### Lattice parameter c, lattice parameter b and formation energy of crystals of space group P1

For 10 crystals of space group P1, the lattice parameter c, lattice parameter b and formation energy were obtained from PBEsol+D3 calculations in SIESTA and are collected in the following table.

```
crystal         c (Å)   b (Å)  formation energy (eV/atom)
AlIn4SbAs3P    7.3923  7.3737                       -0.22
AlIn4SbAsP3    7.2854  7.2702                       -0.23
Al2In4SbAs3P2  7.2598  7.2498                       -0.25
Ga6Sb2As3P     7.0730  7.0738                       -0.25
Ga6Sb2AsP3     6.9752  6.9748                       -0.26
La2B4BrClO8    8.0829  6.5887                       -2.93
MgZn2CdO4      6.5386  6.5338                       -1.77
Ga6AsP4N       6.5170  6.5030                       -0.37
GaAg2BTe3Se    6.8115  6.1458                       -0.03
GaAg2BTeSe3    6.4348  6.0521                       -0.17
```

Of all entries, AlIn4SbAs3P shows the largest lattice parameter b (7.3737 Å) and GaAg2BTeSe3 the smallest (6.0521 Å). A tendency for the lattice parameter c to be larger in crystals whose lattice parameter b is larger can be seen in the table.

This tendency does not hold for Al2In4SbAs3P2 and La2B4BrClO8. Although Al2In4SbAs3P2 has the larger lattice parameter b of the two (7.2498 Å against 6.5887 Å), its lattice parameter c, 7.2598 Å, is smaller than that of La2B4BrClO8, 8.0829 Å. The 5 crystals that contain antimony have a mean lattice parameter b of 7.1885 Å, compared with 6.3647 Å for the others.